The effective hole mass, effective electron mass and minimum direct gap of crystals of space group P-3m1

Calculations with GLLB-SC, run in GPAW, supply the effective hole mass, effective electron mass and minimum direct gap of the 7 crystals of space group P-3m1 in the table. Before these calculations, the crystal structures had been relaxed with r2SCAN+D3(BJ).

\begin{tabular}{lrrr}
\hline
crystal & hole mass (mₑ) & electron mass (mₑ) & minimum direct gap (eV) \\
\hline
ZrSn3Se4S4 & 0.599 & 0.50 & 1.785 \\
SiSn3Se4S4 & 0.549 & 0.44 & 1.506 \\
CaH2O2 & 1.681 & 0.56 & 8.324 \\
HfSn2S6 & 1.192 & 0.54 & 2.745 \\
In4SeS3 & 0.349 & 0.17 & 1.586 \\
MgH2O2 & 1.767 & 0.51 & 8.366 \\
GeSn3Se4S4 & 0.556 & 0.63 & 0.919 \\
\hline
\end{tabular}

In4SeS3 has the smallest effective hole mass of the set and MgH2O2 the largest, with 0.349 mₑ and 1.767 mₑ. On the whole, the effective hole mass grows with the minimum direct gap: where the minimum direct gap is larger, the effective hole mass is mostly larger too. One exception involves In4SeS3 and GeSn3Se4S4. Although In4SeS3 has the larger minimum direct gap, with 1.586 eV against 0.919 eV, its effective hole mass of 0.349 mₑ is smaller than that of GeSn3Se4S4, 0.556 mₑ. Of the crystals in the table, 4 contain selenium. Their mean effective hole mass is 0.513 mₑ, against 1.547 mₑ for the remainder.

The calculations say nothing about whether each of these crystals can be made, and some remain purely on paper.